I computed the mean nearest-neighbour distance and surface energy for 8 films with (10-11) faces with SevenNet-l3i5, using SevenNet, and collect the results in the following table.

| crystal | crystal structure | film | mean nearest-neighbour distance (Å) | surface energy (J/m²) |
|---|---|---|---|---|
| LuInO3(10-11) | R-3 | 9.2 Å | 2.1096 | 1.64 |
| AlB2(10-11) | P6/mmm | 6.1 Å | 1.9047 | 1.53 |
| Ti6NO(10-11) | P-31c | 8.0 Å | 2.0401 | 1.25 |
| CaZn2Sb2(10-11) | P-3m1 | 10.4 Å | 2.7455 | 0.29 |
| CuAu4(10-11) | R-3m | 10.1 Å | 2.7197 | 0.89 |
| Ti(10-11) | hcp | 15.4 Å | 2.7718 | 1.08 |
| PtTe(10-11) | R-3m | 13.5 Å | 2.5945 | 0.72 |
| Al4Co(10-11) | R-3m | 4.9 Å | 2.4895 | 1.13 |

The surface energy and the mean nearest-neighbour distance tend to move in opposite directions: where the surface energy is higher, the mean nearest-neighbour distance is mostly smaller. The tendency does not hold for Ti(10-11) and PtTe(10-11): although the surface energy of Ti(10-11) (1.08 J/m²) is higher than that of PtTe(10-11) (0.72 J/m²), the mean nearest-neighbour distance of Ti(10-11) (2.7718 Å) is larger than that of PtTe(10-11) (2.5945 Å). Among these crystals, the mean nearest-neighbour distance of Ti(10-11) is largest, at 2.7718 Å, while that of AlB2(10-11) is smallest, at 1.9047 Å.